For this exercise we calculated the density of states near the Fermi level and formation energy of 19 crystals that contain molybdenum with PBEsol, using SIESTA, and collected the results in the table. No calculation is behind the mean atomic mass. The formula of each crystal determines it.

| crystal | DOS within 0.2 eV of the Fermi level (states/eV per atom) | formation energy (eV/atom) | mean atomic mass (u) |
|---|---|---|---|
| WMo3N4 (P-3m1) | 0.366 | -0.763 | 65.96 |
| TiRuMo2N4 (P3m1) | 0.443 | -0.888 | 49.61 |
| MoGeS3 (P2_1/m) | 0.171 | -0.685 | 52.95 |
| TiMoN (Pmn2_1) | 0.528 | -1.192 | 52.61 |
| TaWMo2P4 (Amm2) | 0.385 | -0.745 | 85.07 |
| TiNbMo2 (C2/m) | 1.082 | -0.081 | 83.17 |
| Zr3Mo2N5 (R-3m) | 0.489 | -1.506 | 53.56 |
| RuMo2 (I4/mmm) | 1.263 | 0.233 | 97.66 |
| VMoC2 (P4/mmm) | 0.539 | -0.255 | 42.73 |
| NbMoSiC (P-6m2) | 0.462 | -0.451 | 57.24 |
| TiMoSi2 (Pmm2) | 0.451 | -0.470 | 50.00 |
| Zr2HfTaMo2 (Imm2) | 1.070 | 0.159 | 122.30 |
| TaMo7 (P4/mmm) | 0.527 | -0.068 | 106.57 |
| TiMo (P2_1/m) | 1.124 | -0.103 | 71.91 |
| NbMo (P2_1/m) | 0.617 | -0.087 | 94.43 |
| Al4Mo (Immm) | 0.506 | 0.182 | 40.78 |
| CaMoO3 (Cmcm) | 0.452 | -2.496 | 36.80 |
| Co2NiMo2Si4 (P3m1) | 0.495 | -0.230 | 53.42 |
| NbMo2 (Fmmm) | 0.535 | -0.072 | 94.94 |

Crystals with a higher formation energy mostly have a higher density of states near the Fermi level as well, although this is a tendency rather than a strict rule. A counterexample is found in Al4Mo and TiMo: 0.182 eV/atom against -0.103 eV/atom in formation energy, so Al4Mo has the higher formation energy, but 0.506 states/eV per atom against 1.124 states/eV per atom in density of states near the Fermi level, so its density of states near the Fermi level is lower.